Calculations with SevenNet-l3i5 in SevenNet were carried out for 17 films that contain nitrogen, and the resulting mean nearest-neighbour distance and surface energy are tabulated below.

| crystal | crystal structure | film | mean nearest-neighbour distance (Å) | surface energy (J/m²) |
|---|---|---|---|---|
| YN(001) | rock salt | 9.8 Å | 2.369 | 0.910 |
| GdN(001) | rock salt | 5.0 Å | 2.273 | 0.663 |
| InN(001) | rock salt | 4.7 Å | 2.258 | 0.635 |
| ZrN(001) | rock salt | 13.8 Å | 2.244 | 1.194 |
| Sc3In2N5(110) | I4/mmm | 9.1 Å | 2.226 | 0.848 |
| Hf2NbN3(001) | Immm | 19.0 Å | 2.221 | 2.247 |
| ZrTiN(010) | Cmmm | 11.5 Å | 2.149 | 1.464 |
| Zr3HfNbN5(010) | Imm2 | 4.5 Å | 2.131 | 1.214 |
| WMoN2(100) | Imm2 | 7.1 Å | 2.112 | 1.677 |
| Zr2Ti3N5(100) | C2/m | 13.5 Å | 2.085 | 2.400 |
| TaNbN2(100) | Imm2 | 4.4 Å | 2.076 | 2.806 |
| TiTaCN(11-20) | R3m | 4.6 Å | 2.068 | 2.870 |
| WMoN(100) | I-4m2 | 6.3 Å | 2.060 | 1.917 |
| Ti3CN2(10-10) | P-3m1 | 10.4 Å | 2.020 | 2.829 |
| AlN(110) | rock salt | 15.7 Å | 1.983 | 3.005 |
| CrMoCN(11-20) | P3m1 | 7.0 Å | 1.912 | 2.159 |
| Ge2N2O(010) | Cmc2_1 | 5.8 Å | 1.765 | 1.581 |

At one end of the range lies AlN(110), whose surface energy of 3.005 J/m² is the highest in the table. At the other end lies InN(001), with 0.635 J/m². Crystals with a higher surface energy are generally found to have a smaller mean nearest-neighbour distance, although the trend is not followed in every case. Exceptions do occur. For TaNbN2(100), a surface energy of 2.806 J/m² is found together with a mean nearest-neighbour distance of 2.076 Å, and for Ge2N2O(010), a surface energy of 1.581 J/m² together with a mean nearest-neighbour distance of 1.765 Å. Thus TaNbN2(100) has the higher surface energy, but its mean nearest-neighbour distance is larger. The same is observed for TiTaCN(11-20) relative to CrMoCN(11-20): with 2.870 J/m² against 2.159 J/m², the surface energy of TiTaCN(11-20) is higher, and yet its mean nearest-neighbour distance is larger, at 2.068 Å compared with 1.912 Å. For the 3 crystals that contain carbon, the surface energy averages 2.619 J/m². The remaining crystals average 1.611 J/m².